## Crystals of two elements compared by maximum atomic spin moments

Take 9 crystals of two elements. Their maximum atomic spin moments, as listed below, were obtained from r2SCAN calculations in VASP 6.6.1. Before these calculations, the crystal structures had been relaxed. The method for that was PBEsol. The mean atomic mass is given by the composition. The calculations do not produce it.

| crystal | structure | max. spin moment of an atom (μB) | mean atomic mass (u) |
|---|---|---|---|
| TiAs | P6_3/mmc | 0.47 | 61.39 |
| Al2Co | CdI2 type | 0.98 | 37.63 |
| HfCo2 | cubic Laves | 1.22 | 98.79 |
| CoCu8 | I4/mmm | 1.81 | 63.03 |
| MoTe2 | Pa-3 | 2.10 | 117.05 |
| Fe5Si3 | P6_3/mcm | 2.16 | 45.44 |
| MnO | R-3m | 4.43 | 35.47 |
| EuH2 | rutile | 6.49 | 51.33 |
| GdZn2 | cubic Laves | 6.90 | 96.00 |

GdZn2 has the largest maximum atomic spin moment here, 6.90 μB. TiAs has the smallest, 0.47 μB. The maximum atomic spin moment and the mean atomic mass do not track each other here. Knowing one tells you little about the other.